What this table holds is the gap between filled and empty levels and defect formation energy of 11 point defects in crystals that contain indium. None of it is measured: every value comes from r2SCAN calculations run in VASP.

| crystal | crystal structure | defect | gap between filled and empty levels (eV) | defect formation energy (eV) |
|---|---|---|---|---|
| GaInAs2 | Amm2 | Ga vacancy (site 2 of 2), cell of 31 atoms | 0.0 | 3.7 |
| SrInSn | P6_3/mmc | Sn vacancy, cell of 35 atoms | 0.0 | 1.5 |
| Ga3In2P3S3 | Pmm2 | Ga vacancy (next to 3 P and 1 S), cell of 32 atoms | 0.0 | 4.4 |
| Al2In3As2P3 | Cm | In vacancy (site 1 of 3), cell of 29 atoms | 0.0 | 4.4 |
| In2O3 | Ia-3 | In vacancy (site 1 of 2), cell of 39 atoms | 0.0 | 10.0 |
| In6As5P | Cm | In vacancy (site 5 of 6), cell of 35 atoms | 0.0 | 4.0 |
| ScInN2 | R-3m | Sc vacancy, cell of 27 atoms | 0.0 | 9.6 |
| Al3In2Sb3As2 | Cm | Al-on-In antisite (next to 1 As and 3 Sb), cell of 30 atoms | 1.0 | -0.2 |
| Al2InAs2P | P3m1 | P-on-As antisite (next to 3 Al and 1 In), cell of 54 atoms | 1.8 | -0.1 |
| KInS2 | R-3m | O interstitial, cell of 29 atoms | 2.3 | -0.9 |
| Sc2AlInO6 | R3 | O interstitial, cell of 41 atoms | 4.5 | 1.7 |

If you run down the column, the In vacancy in In2O3 has the highest defect formation energy at 10.0 eV, and the O interstitial in KInS2 has the lowest at -0.9 eV. Looking across the table, a larger gap between filled and empty levels tends to come with a lower defect formation energy. An exception is the O interstitial in Sc2AlInO6: its gap between filled and empty levels is larger than that of the Al-on-In antisite in Al3In2Sb3As2 (4.5 eV against 1.0 eV), yet its defect formation energy is higher (1.7 eV against -0.2 eV). If you split the table, the 4 crystals that contain aluminium come to a mean defect formation energy of 1.5 eV, and the rest to 4.6 eV. The defects here are neutral, and their energies are for atoms exchanged with the pure elements.